## Crystals that contain zinc: minimum direct gap and mean nearest-neighbour distance

The table below lists the minimum direct gap and mean nearest-neighbour distance of 13 crystals that contain zinc, calculated with r2SCAN in the unnamed plane-wave code.

```
crystal               minimum direct gap (eV)  mean nearest-neighbour distance (Å)
Ca5ZnO6 (Amm2)                            2.9                                 2.20
ZnSb (Pbca)                               0.7                                 2.66
Zn2PN3 (Cmc2_1)                           3.9                                 1.76
Zn2CdO3 (P3m1)                            0.4                                 1.99
ZnSnSb2 (I-42d)                           0.2                                 2.69
Zn3Cd3TeSe3S2 (P31m)                      1.4                                 2.46
Zn2CdTe3 (I-4m2)                          1.5                                 2.69
ZnIn2Te4 (I-4)                            1.4                                 2.71
Mg3Zn2HgO6 (P3m1)                         0.4                                 1.99
Zn5CdTe6 (P31m)                           1.6                                 2.66
SrZnSn2O6 (P4/mmm)                        1.6                                 2.16
MgZn2CdTe4 (P-4m2)                        1.7                                 2.70
MgZn3O4 (R-3m)                            2.3                                 2.12
```

The mean nearest-neighbour distance did not follow the minimum direct gap in any clear way here. At the top of the range for minimum direct gap was Zn2PN3 with 3.9 eV. At the bottom was ZnSnSb2 with 0.2 eV.